**Table of band gap, ionisation energy and electron affinity for sheets that contain tellurium**

This table covers 9 sheets that contain tellurium. For each crystal it gives the band gap, ionisation energy and electron affinity. The values come from calculations with HSEsol, run in VASP. The geometries come from an earlier relaxation with rev-vdW-DF2, a separate method.

```
crystal                              form  band gap (eV)  ionisation energy (eV)  electron affinity (eV)
Mo2Te3Se                         2 layers          1.331                    5.01                     3.7
GeSnSb4Te8                       2 layers          0.562                    4.82                     4.3
WTe2                             2 layers          1.446                    5.06                     3.6
SnSb2Te4                         2 layers          0.522                    4.96                     4.4
MoTe2       turned 180°, Te over a hollow          1.538                    5.30                     3.8
GeBi2Te4                     single layer          1.349                    5.59                     4.2
CrGeTe3                          2 layers          0.931                    5.39                     4.5
SnTe                             3 layers          0.152                    4.35                     4.2
PbSb2Te4             parallel, Te over Te          0.922                    5.25                     4.3
```

The band gap ranges from 0.152 eV for SnTe to 1.538 eV for MoTe2. Where the band gap is larger, the ionisation energy is usually higher too.

WTe2 and CrGeTe3 go against this tendency. The band gap of WTe2 is larger, at 1.446 eV against 0.931 eV. Yet its ionisation energy is lower, at 5.06 eV against 5.39 eV. The tendency also fails for Mo2Te3Se and PbSb2Te4. Here Mo2Te3Se has a larger band gap (1.331 eV versus 0.922 eV). Its ionisation energy, however, is lower (5.01 eV versus 5.25 eV). Of the crystals in the table, 3 contain tin. For these, the band gap averages 0.412 eV. For the rest, it averages 1.253 eV.